Below you will find 18 crystals that contain palladium with their elastic constant C11, formation energy and mean nearest-neighbour distance, all of them computed with PET-OMat-S in UPET.

| crystal | structure | C11 (GPa) | formation energy (eV/atom) | mean nearest-neighbour distance (Å) |
|---|---|---|---|---|
| YNbPd | I4mm | 147 | -0.198 | 2.8901 |
| LaPd3Pt2 | P6/mmm | 188 | -0.638 | 2.7864 |
| AgAuPdSn | P3m1 | 63 | 0.026 | 2.7597 |
| Mg2Pd | P6_222 | 110 | -0.523 | 2.7555 |
| LiPd2Sn | Heusler | 108 | -0.656 | 2.7495 |
| Al2AuPd | Heusler | 146 | -0.578 | 2.7151 |
| Cu2PdSn | F-43m | 119 | -0.171 | 2.7062 |
| InNiCuPd | F-43m | 112 | -0.185 | 2.6686 |
| AlPd | CsCl type | 184 | -0.870 | 2.6642 |
| ZnNiAuPd | F-43m | 138 | -0.205 | 2.6521 |
| Co3Pd3Sb2 | P4mm | 179 | -0.116 | 2.6455 |
| Ni4AgPdSn2 | R3m | 199 | -0.048 | 2.6439 |
| LiAl2HgPd4 | R-3m | 184 | -0.634 | 2.5971 |
| Fe2CoPd | R3m | 222 | 0.085 | 2.5169 |
| Pd2RuMo3Si3 | P3m1 | 215 | 0.057 | 2.5022 |
| PdRuGe | P4/nmm | 189 | -0.130 | 2.4670 |
| Ni2Pd | P6_3/mmc | 199 | 0.157 | 2.4470 |
| NiPd2PtSi2 | P-4m2 | 228 | -0.570 | 2.4331 |

Of all the crystals here, NiPd2PtSi2 has the highest elastic constant C11 (228 GPa), while AgAuPdSn has the lowest (63 GPa). As a rule, a higher elastic constant C11 goes with a smaller mean nearest-neighbour distance in this table, with some exceptions.

LaPd3Pt2 and InNiCuPd go against this. The elastic constant C11 of LaPd3Pt2 is higher (188 GPa against 112 GPa), but its mean nearest-neighbour distance is larger than that of InNiCuPd (2.7864 Å against 2.6686 Å). The 3 crystals that contain gold have a mean elastic constant C11 of 116 GPa, the others one of 172 GPa.